## Gap between filled and empty levels and maximum atomic spin moment of point defects in crystals that contain iodine

For 6 point defects in crystals that contain iodine, the gap between filled and empty levels and maximum atomic spin moment were calculated with LAK, using VASP 6.6.1. The results are given in the following table. Before these calculations, the structures were relaxed with PBEsol, which is not the method used here.

```
crystal      crystal structure                                      defect  gap between filled and empty levels (eV)  max. spin moment of an atom (μB)
Ca3PI3                  I4_132                  Se-doped, cell of 28 atoms                                     0.000                               0.2
Cs2Mg2I3Br3              P-6m2  Cs vacancy (site 1 of 2), cell of 29 atoms                                     0.000                               0.1
Sb2S2IBr                     –                               25% Se, sheet                                     0.033                               0.2
Rb2PtI6                  Fm-3m                 I vacancy, cell of 35 atoms                                     0.124                               0.4
CuI                   wurtzite                  Zn-doped, cell of 36 atoms                                     0.473                               0.3
LiIO3                     P6_3                                     16.7% N                                     1.202                               0.6
```

In general, the maximum atomic spin moment is larger where the gap between filled and empty levels is larger. One departure from this concerns Zn-doped CuI and the I vacancy in Rb2PtI6. Although the gap between filled and empty levels of Zn-doped CuI is larger, at 0.473 eV against 0.124 eV, its maximum atomic spin moment is smaller, at 0.3 μB against 0.4 μB.